Distance to the site's neighbours and change in volume per atom of point defects in crystals that contain gallium, calculated values

The table below lists the distance to the site's neighbours and change in volume per atom of 14 point defects in crystals that contain gallium. I calculated all values with r2SCAN+D4 in the unnamed plane-wave code.

<table>
<tr><th>crystal</th><th>crystal structure</th><th>defect</th><th>mean distance to neighbours (Å)</th><th>change in volume (%)</th></tr>
<tr><td>GaS</td><td>R-3m</td><td>As-doped, +2.4% biaxial strain in the (0001) plane, cell of 64 atoms</td><td>2.4097</td><td>−0.66</td></tr>
<tr><td>Ga6PN5</td><td>Cm</td><td>10% C</td><td>1.9295</td><td>0.34</td></tr>
<tr><td>Al2GaInN4</td><td>Cm</td><td>S-doped, cell of 32 atoms</td><td>2.2854</td><td>4.58</td></tr>
<tr><td>AlGaCu2S4</td><td>I-42m</td><td>Br-doped, cell of 32 atoms</td><td>2.6678</td><td>3.00</td></tr>
<tr><td>GaAg3</td><td>Cu3Au type</td><td>Si-doped, cell of 32 atoms</td><td>2.8557</td><td>−0.18</td></tr>
<tr><td>AlGa3PN3</td><td>Cm</td><td>8.33% Zn</td><td>2.1074</td><td>−0.81</td></tr>
<tr><td>AlGaIn2P4</td><td>Pm</td><td>6.25% Si</td><td>2.4789</td><td>0.62</td></tr>
<tr><td>Ga3InSb4</td><td>Cm</td><td>Cd-doped, cell of 32 atoms</td><td>2.7473</td><td>−0.47</td></tr>
<tr><td>Ga2Te5</td><td>I4/m</td><td>12.5% Zn</td><td>2.6594</td><td>−1.62</td></tr>
<tr><td>GaSe</td><td>P-6m2</td><td>Cu-doped, cell of 32 atoms</td><td>2.3409</td><td>−1.88</td></tr>
<tr><td>AlGaAsN</td><td>Pmm2</td><td>25% C</td><td>1.9842</td><td>0.92</td></tr>
<tr><td>Ga2Tl2TeSe3</td><td>R3m</td><td>8.33% Sb</td><td>2.6182</td><td>−0.05</td></tr>
<tr><td>Al4Ga2As3P3</td><td>P3m1</td><td>Be-doped, cell of 48 atoms</td><td>2.2470</td><td>−1.12</td></tr>
<tr><td>InGaZnO4</td><td>R3m</td><td>As-doped, cell of 28 atoms</td><td>2.2367</td><td>0.77</td></tr>
</table>

I looked for a connection between the distance to the site's neighbours and the change in volume per atom but see none that is clear. Of the crystals in the table, 6 contain aluminium. Their mean change in volume per atom is 1.20 %, against −0.47 % for the remaining ones.